Below are the calculated layer spacing, energy above the bulk and mean nearest-neighbour distance of 16 sheets that contain tin. All values were obtained with PET-MAD-S 1.6+D3(BJ) in UPET 0.3.1.

| crystal | form | layer spacing (Å) | energy above the bulk (J/m²) | mean nearest-neighbour distance (Å) |
|---|---|---|---|---|
| SnSe2 | 5 layers | 6.174 | 0.3 | 2.71 |
| Sn3Se5S | 2 layers | 6.151 | 0.3 | 2.65 |
| Sn2Se3S | 2 layers | 6.130 | 0.3 | 2.65 |
| GeSn3Se8 | 2 layers | 6.158 | 0.3 | 2.64 |
| Sn3Se4S2 | 2 layers | 6.105 | 0.3 | 2.64 |
| Sn4Se5S3 | 2 layers | 6.112 | 0.3 | 2.63 |
| SnSeS | 4 layers | 6.049 | 0.3 | 2.63 |
| Sn3Se2S4 | 2 layers | 6.053 | 0.3 | 2.59 |
| Sn3SeS5 | 2 layers | 5.986 | 0.3 | 2.58 |
| SnS2 | 3 layers | 5.947 | 0.3 | 2.57 |
| GeSnSe2S2 | 3 layers | 5.994 | 0.4 | 2.52 |
| Hf2TiSnS8 | 2 layers | 5.843 | 0.4 | 2.50 |
| Ge2SnSe3S3 | 2 layers | 6.018 | 0.3 | 2.50 |
| Nb2Sn3S10 | 2 layers | 5.751 | 0.4 | 2.49 |
| SnPbO2 | 2 layers | 4.923 | 0.4 | 2.25 |
| SnO2 | 3 layers | 4.457 | 0.4 | 2.09 |

Of the crystals listed, SnSe2 has the largest layer spacing (6.174 Å) and SnO2 the smallest layer spacing (4.457 Å). Where the mean nearest-neighbour distance is larger, the layer spacing is usually larger as well. SnS2 and Ge2SnSe3S3 run against this tendency: SnS2 has the larger mean nearest-neighbour distance (2.57 Å against 2.50 Å), yet its layer spacing is smaller (5.947 Å against 6.018 Å). The mean layer spacing is 6.085 Å among the 11 crystals that contain selenium and 5.384 Å among the others.